# Nitrogen interstitials: defect formation energy and maximum shift of a host atom

Here you will find 9 nitrogen interstitials with their defect formation energy and maximum shift of a host atom, each value calculated using PET-OMAD-S as implemented in UPET 0.3.1.

| crystal | crystal structure | defect | defect formation energy (eV) | max. shift of a host atom (Å) |
|---|---|---|---|---|
| Ru | fcc | N interstitial, cell of 28 atoms | 0.55 | 0.102 |
| In2PN | P3m1 | N interstitial, cell of 37 atoms | 1.74 | 0.558 |
| KCu4Se3 | P4/mmm | N interstitial, cell of 33 atoms | 1.82 | 0.811 |
| HfN | NiAs type | N interstitial, cell of 37 atoms | 2.97 | 0.653 |
| Hf3Ti3N4 | R32 | N interstitial, cell of 41 atoms | -2.98 | 0.152 |
| HfTi3N4 | R-3m | N interstitial, cell of 33 atoms | 4.36 | 0.653 |
| SrAl2Si2 | P-3m1 | N interstitial, cell of 46 atoms | -0.25 | 0.300 |
| WMo3N4 | P-6m2 | N interstitial, cell of 33 atoms | 2.58 | 0.510 |
| TaAs | WC type | N interstitial, cell of 37 atoms | 0.01 | 0.106 |

The highest defect formation energy in the table belongs to the N interstitial in HfTi3N4, at 4.36 eV. At the other end, the N interstitial in Hf3Ti3N4 has the lowest defect formation energy, at -2.98 eV. As a rough rule in this set, the higher the defect formation energy, the larger the maximum shift of a host atom, with some pairs breaking the pattern. There are exceptions, the N interstitial in Ru among them. Its defect formation energy (0.55 eV) is higher than that of the N interstitial in Hf3Ti3N4 (-2.98 eV), while its maximum shift of a host atom (0.102 Å) is smaller than that of the N interstitial in Hf3Ti3N4 (0.152 Å).

All defects here carry no charge. Their energies refer to atoms exchanged with the pure elements.